We look at 7 crystals of four elements. The table gives their band gap and effective hole mass. The values were calculated in VASP with mBJ. All structures were first relaxed. This was done with PBE.

| crystal | structure | band gap (eV) | hole mass (mₑ) |
|---|---|---|---|
| Zr2HfSiO8 | Cmm2 | 3.783 | 2.7 |
| CaYGaO4 | I4mm | 5.123 | 1.7 |
| CsInTeSe | Fmmm | 2.131 | 0.8 |
| PbSbPO6 | P312 | 3.753 | 0.7 |
| Ti2SnPbO6 | P4/mmm | 1.671 | 0.5 |
| Mg2ZnAsP | P3m1 | 1.325 | 0.3 |
| AlGa2As2P | Imm2 | 2.036 | 0.3 |

The band gap of Zr2HfSiO8 is 3.783 eV, close to the 3.753 eV of PbSbPO6. The effective hole mass, however, is 2.7 mₑ for Zr2HfSiO8 and 0.7 mₑ for PbSbPO6. Sort the crystals by band gap. The effective hole mass then mostly grows as well. So a larger band gap tends to mean a larger effective hole mass. Compare CaYGaO4 and Zr2HfSiO8. The band gap is larger for CaYGaO4, 5.123 eV against 3.783 eV. Still, the effective hole mass of CaYGaO4 is smaller, 1.7 mₑ against 2.7 mₑ. On average, the effective hole mass is 0.4 mₑ for the crystals that contain phosphorus, of which there are 3. It is 1.4 mₑ for the rest.